For 13 crystals of three elements, the table reports maximum zone-centre phonon frequency without LO shift, mean nearest-neighbour distance and Young's modulus. All entries come from PET-OMat-S calculations run in UPET.

```
crystal    structure  max. phonon at Γ, no LO shift (cm⁻¹)  mean nearest-neighbour distance (Å)  Young's modulus (GPa)
Ta5NbN6         Imm2                                672.21                                 2.10                 444.34
CrCoGe2         P2_1                                310.70                                 2.39                 187.92
Ag2AuSb         P3m1                                145.06                                 2.94                  16.15
TiNbN2          P3m1                                566.58                                 1.97                 104.98
Ba3Cu2As4       C2/m                                229.05                                 2.76                  59.04
Ti2MnFe       P4/mmm                                335.22                                 2.57                 194.74
TiFePd          Imma                                357.52                                 2.59                 163.96
TiNbC2        P4/mmm                                595.85                                 2.21                 427.54
Ti5Al3N8        C2/m                                675.58                                 2.06                 407.23
Be2Cd5S7         R3m                                613.48                                 2.37                  47.23
TiCu2W        P4/mmm                                236.43                                 2.69                 157.45
Al8SbAs7          Pm                                366.97                                 2.49                  96.43
WMoC          I4_1md                                717.88                                 2.06                 396.18
```

Ag2AuSb has the largest mean nearest-neighbour distance in the table, at 2.94 Å, and TiNbN2 the smallest, at 1.97 Å. As a rule, though not always, the entries with a larger mean nearest-neighbour distance show a lower maximum zone-centre phonon frequency without LO shift. For Ta5NbN6 (mean nearest-neighbour distance 2.10 Å, maximum zone-centre phonon frequency without LO shift 672.21 cm⁻¹) and TiNbN2 (mean nearest-neighbour distance 1.97 Å, maximum zone-centre phonon frequency without LO shift 566.58 cm⁻¹), the tendency fails: the larger mean nearest-neighbour distance belongs to Ta5NbN6, yet its maximum zone-centre phonon frequency without LO shift is higher. Close in mean nearest-neighbour distance, at 2.39 Å and 2.37 Å, the crystals CrCoGe2 and Be2Cd5S7 still differ markedly in maximum zone-centre phonon frequency without LO shift, with 310.70 cm⁻¹ and 613.48 cm⁻¹.